## Table of minimum direct gap, mean nearest-neighbour distance and effective electron mass for sheets that contain antimony

We consider 6 sheets that contain antimony. Their minimum direct gap, mean nearest-neighbour distance and effective electron mass were calculated with the unnamed plane-wave code at the r2SCAN level and are listed below.

| crystal | minimum direct gap (eV) | mean nearest-neighbour distance (Å) | electron mass (mₑ) |
|---|---|---|---|
| ScBiSb2Se6 | 1.6 | 2.7265 | 0.23 |
| ScBiSb2Te6 | 1.3 | 2.9600 | 0.26 |
| ScBiSb2S6 | 1.8 | 2.5628 | 0.29 |
| Sb6Te4Se4S | 1.1 | 2.8998 | 0.13 |
| Sn2SbPCl2 | 1.1 | 2.4370 | 0.14 |
| Pb3BiSb5Te12 | 1.2 | 3.0924 | 0.11 |

On the whole, the crystals with the larger minimum direct gap are also those with the larger effective electron mass. Not every pair follows this pattern. For Pb3BiSb5Te12 the minimum direct gap is 1.2 eV and for Sn2SbPCl2 it is 1.1 eV, so Pb3BiSb5Te12 has the larger minimum direct gap, yet the effective electron mass of Pb3BiSb5Te12, 0.11 mₑ, is smaller than the 0.14 mₑ of Sn2SbPCl2. Separating the 3 crystals that contain scandium from the others gives mean minimum direct gaps of 1.6 eV and 1.1 eV, respectively.